For 17 point defects in crystals that contain boron, the distance to the site's neighbours, substitution energy and change in volume per atom were calculated with r2SCAN. The program used was VASP 6.6.1. The table below shows the results.

```
crystal     crystal structure                      defect  mean distance to neighbours (Å)  substitution energy (eV)  change in volume (%)
AlBN2                    P3m1  Ge-doped, cell of 36 atoms                             1.84                       2.8                  3.99
SiB3                     Imma   N-doped, cell of 32 atoms                             1.86                       3.3                 −1.07
VB2                    P6/mmm  Ga-doped, cell of 24 atoms                             1.93                       4.3                  5.84
GaBN2                    P3m1  Sn-doped, cell of 48 atoms                             2.06                       4.9                  1.92
ReB2                 P6_3/mmc  Se-doped, cell of 24 atoms                             2.09                       5.2                  5.07
B6AsP5                     Cm  Se-doped, cell of 24 atoms                             2.10                       2.5                  1.58
SrSnB2O6                  R-3  Bi-doped, cell of 40 atoms                             2.22                       3.2                  2.62
KB6                     Pm-3m  Cl-doped, cell of 28 atoms                             2.30                       0.9                  5.08
InB2As2P                 P3m1  Zn-doped, cell of 24 atoms                             2.34                      −0.4                  3.38
MgAlB4                   Immm  Ga-doped, cell of 24 atoms                             2.45                       1.5                  1.20
AlBP2                    P3m1  Ge-doped, cell of 36 atoms                             2.45                       0.3                  3.13
Nb3B2                  P4/mbm  Ta-doped, cell of 30 atoms                             2.46                       0.0                 −0.04
ThWB4                    Cmmm  Ta-doped, cell of 24 atoms                             2.47                      −0.8                  0.83
Ta3Nb3B4C2              P-3m1   P-doped, cell of 36 atoms                             2.47                       0.7                  2.59
HfB2                   P6/mmm  Zr-doped, cell of 24 atoms                             2.52                       0.1                  0.54
YB2C2                  P4/mbm  Sc-doped, cell of 40 atoms                             2.67                       0.6                 −1.20
SrB6                    Pm-3m  Ca-doped, cell of 56 atoms                             3.07                       0.4                 −0.46
```

The largest distance to the site's neighbours in the table belongs to Ca-doped SrB6 (3.07 Å), and the smallest to Ge-doped AlBN2 (1.84 Å). When the crystals are compared by distance to the site's neighbours, those with a larger distance to the site's neighbours mostly have a lower substitution energy. The tendency does not hold for Sc-doped YB2C2 and Zn-doped InB2As2P. For Sc-doped YB2C2, the distance to the site's neighbours is 2.67 Å and the substitution energy is 0.6 eV. For Zn-doped InB2As2P, they are 2.34 Å and −0.4 eV. So Sc-doped YB2C2 has the larger distance to the site's neighbours but the higher substitution energy. The tendency also fails for Se-doped ReB2 and Ge-doped AlBN2. Se-doped ReB2 has the larger distance to the site's neighbours of the two (2.09 Å and 1.84 Å), yet the substitution energy of Se-doped ReB2, 5.2 eV, is higher than the 2.8 eV of Ge-doped AlBN2. The distance to the site's neighbours of Se-doped ReB2 is 2.09 Å and that of Se-doped B6AsP5 is 2.10 Å, almost the same. Their substitution energies, 5.2 eV and 2.5 eV, differ clearly.

Each defect is neutral, and its energy is counted relative to the pure elements, which supply or take up the exchanged atoms.